The table below gives the calculated band gap and formation energy of 14 crystals of space group R3m that contain oxygen, obtained with r2SCAN in VASP. Unlike the other columns, the mean atomic mass comes straight from the formula rather than from the calculations.

```
crystal      mean atomic mass (u)  band gap (eV)  formation energy (eV/atom)
NaCNO                          16            5.0                       -1.08
CsBrO3                         52            4.5                       -0.76
MgSc2O4                        25            3.3                       -3.52
HfSnO3                         69            3.1                       -2.79
TiSnPb2O6                      68            3.0                       -2.09
K2TaNbO6                       45            2.6                       -2.89
ZrHf2Ge2O10                    50            2.5                       -2.69
LaFeO3                         49            1.6                       -2.77
MgCdO2                         42            1.2                       -1.99
MgZnCd2O4                      47            0.7                       -1.68
LaLuCO                         85            0.4                       -1.81
ZnSnO2                         54            0.0                       -1.25
TiBiO3                         61            0.0                       -2.18
NaMoSO                         42            0.0                       -1.26
```

Of these crystals, CsBrO3 has the highest formation energy, at -0.76 eV/atom, whilst MgSc2O4 has the lowest formation energy, at -3.52 eV/atom. The formation energy and the band gap do not appear to be related here in any clear way.